## Films with (001) faces that contain tungsten, calculated work function and density of states near the Fermi level

Calculations with PBE in SIESTA 5.4.2 were carried out for 9 films with (001) faces that contain tungsten. The table lists the resulting work function and density of states near the Fermi level. The crystal structures had been relaxed with PBEsol beforehand.

```
crystal	crystal structure	film	work function (eV)	DOS within 0.2 eV of the Fermi level (states/eV per atom)
TiW(001)	P2_1/m	15.4 Å	2.7	1.3
Nb2W5(001)	C2/m	5.2 Å	3.4	1.1
W(001)	bcc	9.5 Å	3.6	0.9
Ta2WSi6(001)	C222	6.5 Å	3.9	0.8
WMo2(001)	Fmmm	13.3 Å	4.1	0.8
TaW6(001)	C2/m	7.0 Å	3.5	0.8
WSiGe(001)	C2/m	6.0 Å	4.7	0.6
TaW2(001)	Fmmm	20.3 Å	4.5	0.5
WSi2(001)	I4/mmm	11.7 Å	4.4	0.5
```

A larger work function mostly went together with a lower density of states near the Fermi level. Against the tendency, WSiGe(001) shows a larger work function than WSi2(001) (4.7 eV vs. 4.4 eV), while its density of states near the Fermi level is higher (0.6 states/eV per atom vs. 0.5 states/eV per atom).